# Calculated volume per atom and band gap, crystals of space group Cm

We calculate volume per atom and band gap for 16 crystals of space group Cm with SCAN, running VASP 6.6.1, and list the results below. Mean atomic mass needs no calculation. The formula fixes it. Some of these crystals exist only on paper, and calculations like these do not show which of them can be made.

| crystal | volume per atom (Å³) | mean atomic mass (u) | band gap (eV) |
|---|---|---|---|
| Si9Ge | 20.2 | 32.54 | 0.8 |
| Sn4Pb2Se5S | 28.0 | 109.68 | 0.2 |
| Si3Ge2Sn3 | 26.0 | 73.21 | 0.0 |
| In2AsP | 26.9 | 83.88 | 0.4 |
| Al3Ga2InP5N | 19.2 | 42.01 | 0.3 |
| Ge5Sn3 | 27.4 | 89.91 | 0.0 |
| Ge2Sn3 | 30.2 | 100.28 | 0.0 |
| Si3GeSnPb3 | 29.4 | 112.15 | 0.0 |
| Ge4SnSe5 | 24.0 | 80.41 | 0.2 |
| AlGa3In2N6 | 12.5 | 45.82 | 1.3 |
| Si9Sn | 21.2 | 37.15 | 0.5 |
| Al2InN3 | 11.9 | 35.13 | 2.1 |
| AlInSe3 | 24.4 | 75.74 | 1.1 |
| AlInS3 | 21.0 | 47.60 | 1.9 |
| AlInO3 | 11.0 | 37.96 | 2.6 |
| TiWCN | 10.0 | 64.43 | 0.0 |

We see a general tendency for a higher mean atomic mass to go with a smaller band gap. Compare In2AsP with TiWCN: the mean atomic mass of In2AsP is higher (83.88 u against 64.43 u), and still its band gap is larger, at 0.4 eV against 0.0 eV. One more counterexample comes from AlInSe3 and Al3Ga2InP5N. For mean atomic mass, we get 75.74 u for AlInSe3 and 42.01 u for Al3Ga2InP5N. For band gap, we get 1.1 eV for AlInSe3 and 0.3 eV for Al3Ga2InP5N. So AlInSe3 has the higher mean atomic mass but the larger band gap. Among these crystals, 6 contain aluminium. Their band gap averages 1.6 eV, while the rest average 0.2 eV.